**Calculated distance to the site's neighbours and change in volume per atom for point defects in crystals that contain sulfur**

Distance to the site's neighbours and change in volume per atom of 12 point defects in crystals that contain sulfur, from PET-OMat-S calculations in UPET.

```
crystal     crystal structure                                                                 defect  mean distance to neighbours (Å)  change in volume (%)
Rb2PtS2                  Immm                                                                 25% Au                           2.5367                  1.79
Li4SeS                   R-3m                                             Bi-doped, cell of 24 atoms                           2.7462                  7.18
Cd3HgSe2S2                 Pm                                             Ga-doped, cell of 32 atoms                           2.3940                 −1.00
Sn2SeS3                  R-3m                                             Te-doped, cell of 24 atoms                           2.9147                  2.67
Ge4TeSe2S                 R3m                                             Cl-doped, cell of 32 atoms                           2.8763                  0.19
Cu3TeS3Cl                  Cm  Se-doped, +0.5% biaxial strain in the (11-20) plane, cell of 32 atoms                           2.3724                  0.29
ZnS                    P6_3mc                                             Al-doped, cell of 36 atoms                           2.2973                 −0.04
Cd2SeS                   P3m1                                             In-doped, cell of 36 atoms                           2.5829                  0.45
Zn2SeS                   P3m1                                                               4.17% Al                           2.4252                 −0.08
Cd4Hg2Se5S               P3m1                                             Te-doped, cell of 36 atoms                           2.8251                  1.12
Mg2InAgS4               I-42m                                             Ga-doped, cell of 40 atoms                           2.3407                 −0.53
Cd5Se4S                  Imm2                                                               12.5% Br                           2.9531                  2.62
```

Of all entries, Cd5Se4S with 12.5% Br has the largest distance to the site's neighbours and Al-doped ZnS the smallest distance to the site's neighbours, with 2.9531 Å and 2.2973 Å. Crystals with a larger distance to the site's neighbours mostly have a larger change in volume per atom. Cl-doped Ge4TeSe2S and Rb2PtS2 with 25% Au go against this. Cl-doped Ge4TeSe2S has the larger distance to the site's neighbours (2.8763 Å against 2.5367 Å) but a smaller change in volume per atom (0.19 % against 1.79 %).